**Crystals of space group Fmmm and their calculated transverse speed of sound and linear thermal expansion coefficient at 300 K**

For 7 crystals of space group Fmmm, the transverse speed of sound and linear thermal expansion coefficient at 300 K given in the table were obtained from PET-OMAD-S calculations performed with UPET.

\begin{tabular}{lrr}
\hline
crystal & transverse speed of sound (km/s) & linear thermal expansion at 300 K (×10⁻⁶/K) \\
\hline
SrGa4 & 1.6 & 25 \\
CaPd2P2 & 2.8 & 15 \\
CaCu2Si2 & 3.6 & 13 \\
BaAl4 & 2.7 & 16 \\
TaW2 & 2.2 & 5 \\
LaCu2Si2 & 3.1 & 12 \\
TaMo2 & 2.5 & 5 \\
\hline
\end{tabular}

No systematic connection between the linear thermal expansion coefficient at 300 K and the transverse speed of sound is apparent in these data.